I ran PBEsol calculations in VASP 6.6.1 for 9 iodine-doped crystals. The table gives their change in volume per atom, maximum gap near the Fermi level and distance to the site's neighbours.

```json
[
  {"crystal": "GeTe", "crystal structure": "R3m", "defect": "I-doped, cell of 32 atoms", "change in volume (%)": 0.12, "max. gap near the Fermi level (eV)": 0.39, "mean distance to neighbours (Å)": 3.08},
  {"crystal": "CaBr2", "crystal structure": "Pnnm", "defect": "I-doped, cell of 24 atoms", "change in volume (%)": 1.68, "max. gap near the Fermi level (eV)": 4.11, "mean distance to neighbours (Å)": 3.06},
  {"crystal": "Ca6As2Br3Cl3", "crystal structure": "P-4m2", "defect": "I-doped, cell of 28 atoms", "change in volume (%)": 1.85, "max. gap near the Fermi level (eV)": 1.48, "mean distance to neighbours (Å)": 3.05},
  {"crystal": "Ge2SnTe2Se", "crystal structure": "P3m1", "defect": "I-doped, cell of 24 atoms", "change in volume (%)": 0.87, "max. gap near the Fermi level (eV)": 0.23, "mean distance to neighbours (Å)": 3.04},
  {"crystal": "MgCdTe2", "crystal structure": "P3m1", "defect": "I-doped, +1.6% biaxial strain in the (0001) plane, cell of 36 atoms", "change in volume (%)": 0.37, "max. gap near the Fermi level (eV)": 1.19, "mean distance to neighbours (Å)": 3.03},
  {"crystal": "MnSe", "crystal structure": "R-3m", "defect": "I-doped, cell of 28 atoms", "change in volume (%)": 1.09, "max. gap near the Fermi level (eV)": 0.47, "mean distance to neighbours (Å)": 2.94},
  {"crystal": "LiInAsCl", "crystal structure": "R3m", "defect": "I-doped, cell of 28 atoms", "change in volume (%)": 1.91, "max. gap near the Fermi level (eV)": 0.85, "mean distance to neighbours (Å)": 2.86},
  {"crystal": "Ga2TeSO", "crystal structure": "Imm2", "defect": "I-doped, cell of 30 atoms", "change in volume (%)": 2.02, "max. gap near the Fermi level (eV)": 1.34, "mean distance to neighbours (Å)": 2.70},
  {"crystal": "AlH6ClO4", "crystal structure": "C2/c", "defect": "I-doped, cell of 48 atoms", "change in volume (%)": 4.67, "max. gap near the Fermi level (eV)": 4.78, "mean distance to neighbours (Å)": 2.36}
]
```

- Crystals with a larger change in volume per atom mostly have a smaller distance to the site's neighbours. It is a tendency, not a strict rule.
- I-doped CaBr2 and I-doped MgCdTe2 go against this. I-doped CaBr2 has the larger change in volume per atom, 1.68 % against 0.37 %. Yet its distance to the site's neighbours is larger, 3.06 Å against 3.03 Å.
- Likewise, I-doped Ca6As2Br3Cl3 and I-doped MnSe do not follow it. For change in volume per atom, I-doped Ca6As2Br3Cl3 comes out at 1.85 % and I-doped MnSe at 1.09 %, so I-doped Ca6As2Br3Cl3 has the larger change in volume per atom. For distance to the site's neighbours, I-doped Ca6As2Br3Cl3 gives 3.05 Å and I-doped MnSe gives 2.94 Å, so the distance to the site's neighbours of I-doped Ca6As2Br3Cl3 is larger.
- The mean distance to the site's neighbours is 2.76 Å for the 3 crystals that contain chlorine. It is 2.98 Å for all others.
- The distance to the site's neighbours ranges from 2.36 Å for I-doped AlH6ClO4 to 3.08 Å for I-doped GeTe.